### Computed maximum atomic spin moments of crystals that contain cobalt

Below you will find maximum atomic spin moments of 10 crystals that contain cobalt. The numbers come from r2SCAN calculations run in VASP 6.6.1. Structural relaxation was done separately and earlier, with PBE+U. The mean atomic mass column is worked out from the formula and is not an output of the calculations.

```
crystal      structure  mean atomic mass (u)  max. spin moment of an atom (μB)
Cs3Fe2CoF9    P6_3/mmc                 49.36                              3.75
KCoCuF5           Imma                 32.07                              2.89
GaIn2Co3O9        Cmcm                 41.34                              2.84
K2CoS2O6          C2/m                 27.02                              2.72
Ba3CoIrO6         C2/c                 69.01                              2.71
RbTa3Co2O10     P4/mmm                 56.64                              2.70
Ca3CoGe5O14       P321                 33.32                              2.67
TiCo2O4           Imma                 32.82                              2.62
Sr2CoSbO5         Ima2                 48.44                              2.54
LiCoRe2O8         C2/c                 47.19                              2.35
```

The largest maximum atomic spin moment in the table belongs to Cs3Fe2CoF9, at 3.75 μB, and the smallest to LiCoRe2O8, at 2.35 μB. We could not find any clear link between maximum atomic spin moment and mean atomic mass in these results. Look at RbTa3Co2O10 and Ca3CoGe5O14: with maximum atomic spin moment at 2.70 μB and 2.67 μB they are close, yet the mean atomic mass is 56.64 u for one and 33.32 u for the other. Whether all of these crystals can be made is not something these calculations reveal, and some of them have only been described on paper.